## Table of ionisation energy, surface energy and electron affinity for films with (11-20) faces

The table lists the ionisation energy, surface energy and electron affinity of 9 films with (11-20) faces, calculated with PBE in the unnamed code.

```
crystal             crystal structure    film  ionisation energy (eV)  surface energy (J/m²)  electron affinity (eV)
Zn2Cd2Te3Se(11-20)                R3m   8.9 Å                    5.36                    0.2                    3.94
ZnS(11-20)                   wurtzite   5.8 Å                    6.24                    0.4                    3.52
EuGdO2(11-20)                     R3m   7.7 Å                    2.56                    0.5                    2.34
MgHgTeSe(11-20)                   R3m  11.2 Å                    5.31                    0.2                    4.19
AlGaAsN(11-20)                   P3m1   5.4 Å                    5.11                    0.4                    4.62
ScInN2(11-20)                    P3m1   7.1 Å                    4.59                    1.4                    3.27
Y2ScAlO6(11-20)                 P-6m2   5.3 Å                    4.86                    1.1                    1.94
NaLaSeO(11-20)                    R3m  16.0 Å                    3.95                    0.3                    2.26
Ga2O3(11-20)                      R-3   5.1 Å                    7.16                    1.0                    5.05
```

A larger electron affinity generally goes with a higher ionisation energy. Compare AlGaAsN(11-20) with ZnS(11-20): the electron affinity is 4.62 eV and 3.52 eV, so AlGaAsN(11-20) has the larger electron affinity. The ionisation energy of AlGaAsN(11-20) (5.11 eV) is nevertheless lower than that of ZnS(11-20) (6.24 eV). The same deviation also occurs for EuGdO2(11-20) and Y2ScAlO6(11-20). With 2.34 eV, EuGdO2(11-20) has the larger electron affinity of the two (Y2ScAlO6(11-20): 1.94 eV), yet its ionisation energy of 2.56 eV is lower than the 4.86 eV of Y2ScAlO6(11-20).